Results for crystals of four elements: effective hole mass, minimum direct gap and effective electron mass

Listed in the table are the effective hole mass, minimum direct gap and effective electron mass of 14 crystals of four elements, computed with PBE using the PySCF code. Calculations of this kind do not tell us whether all of these crystals can actually be made, and some of them exist only on paper.

```
crystal              hole mass (mₑ)  minimum direct gap (eV)  electron mass (mₑ)
Cs2Pb2I3Br3 (Pmm2)              0.2                    1.673                 0.3
Cs2Pb2I3Cl3 (Pmm2)              0.3                    1.839                 0.3
Ba3ZnP2O (P4/mmm)               0.3                    0.644                 0.5
Cs2BaPbCl6 (P4/mmm)             0.4                    2.740                 0.4
YSc2GaN4 (P4mm)                 0.4                    0.492                 0.5
YSc2AlN4 (P4mm)                 0.6                    0.425                 0.2
AlInB2N4 (P3m1)                 0.6                    0.675                 0.4
Al2GaInN4 (P3m1)                0.6                    1.212                 0.2
ScAl2GaN4 (P3m1)                0.7                    3.041                 1.0
Ba2TaSbS6 (R-3)                 0.7                    0.716                 0.2
YAl2GaN4 (P3m1)                 0.8                    2.432                 0.2
Ba2TaBiS6 (R-3)                 0.9                    1.086                 0.2
HfSi2GeO8 (I-4m2)               2.1                    1.187                 0.3
BaMoGeO6 (P312)                 2.5                    1.635                 0.8
```

If you compare the minimum direct gap with the effective electron mass crystal by crystal, no clear trend appears. It helps to split the table in two. Of the crystals, 3 contain lead, and their mean minimum direct gap is 2.084 eV, whereas the other crystals have a mean of 1.231 eV.